### Crystals that contain beryllium compared by effective hole mass and minimum direct gap

Below are effective hole mass and minimum direct gap of 7 crystals that contain beryllium. None of the values is measured. They were computed in GPAW with PBE+D3(BJ). All crystal structures come from an earlier relaxation with PBEsol. The mean atomic mass is not a calculated result. It follows from the formula.

\begin{tabular}{lrrr}
\hline
crystal & hole mass (mₑ) & mean atomic mass (u) & minimum direct gap (eV) \\
\hline
Be3CdTe4 (Cm) & 0.4 & 81.2 & 2.12 \\
Be2Cd2TeSe3 (P3m1) & 0.3 & 75.9 & 1.19 \\
BeTe (wurtzite) & 0.3 & 68.3 & 2.95 \\
BeTe (zinc blende) & 0.3 & 68.3 & 3.83 \\
Zn6BeHgS8 (P3m1) & 0.8 & 53.6 & 1.28 \\
KBe2BO3F2 (R32) & 2.7 & 17.1 & 6.30 \\
BeO (wurtzite) & 0.9 & 12.5 & 7.56 \\
\hline
\end{tabular}

Split the table by whether the crystals contain tellurium. The 4 that do average 0.3 mₑ in effective hole mass. The rest average 1.5 mₑ. The trend is negative. A higher mean atomic mass usually comes with a smaller effective hole mass. Be3CdTe4 and BeTe (wurtzite) form an exception. Be3CdTe4 has a higher mean atomic mass (81.2 u against 68.3 u). Its effective hole mass is larger all the same (0.4 mₑ against 0.3 mₑ).